### Chlorine-doped crystals: substitution energy and maximum gap near the Fermi level from calculation

Each of the 7 chlorine-doped crystals in this table has its substitution energy and maximum gap near the Fermi level from an LDA calculation run in GPAW.

| crystal | crystal structure | defect | substitution energy (eV) | max. gap near the Fermi level (eV) |
|---|---|---|---|---|
| ZnS | R3m | Cl-doped, cell of 24 atoms | 1.8 | 2.02 |
| ZrSO | P2_13 | Cl-doped, cell of 24 atoms | 5.0 | 1.89 |
| HfSeS | – | Cl-doped, sheet, cell of 27 atoms | -1.0 | 0.70 |
| ZnCdSeS | R3m | Cl-doped, cell of 28 atoms | 0.8 | 1.00 |
| ZrHfTi2O8 | Cmm2 | Cl-doped, cell of 24 atoms | 3.7 | 2.51 |
| LaYO3 | P-3m1 | Cl-doped, cell of 30 atoms | 4.9 | 3.47 |
| Zn4SeS3 | P3m1 | Cl-doped, cell of 32 atoms | 1.7 | 1.50 |

At the top stands Cl-doped LaYO3, whose maximum gap near the Fermi level of 3.47 eV is the largest in the table. At the other end lies Cl-doped HfSeS, at 0.70 eV. In most rows, maximum gap near the Fermi level and substitution energy move together: a larger maximum gap near the Fermi level usually comes with a higher substitution energy. One pair that goes against it is Cl-doped ZrHfTi2O8 and Cl-doped ZrSO. Although Cl-doped ZrHfTi2O8 has the larger maximum gap near the Fermi level, 2.51 eV compared with 1.89 eV, its substitution energy of 3.7 eV is lower than the 5.0 eV of Cl-doped ZrSO. The 3 crystals that contain selenium have a mean maximum gap near the Fermi level of 1.07 eV, against 2.47 eV for the rest. All defects here carry no charge. Their energies assume that atoms are exchanged with the pure elements.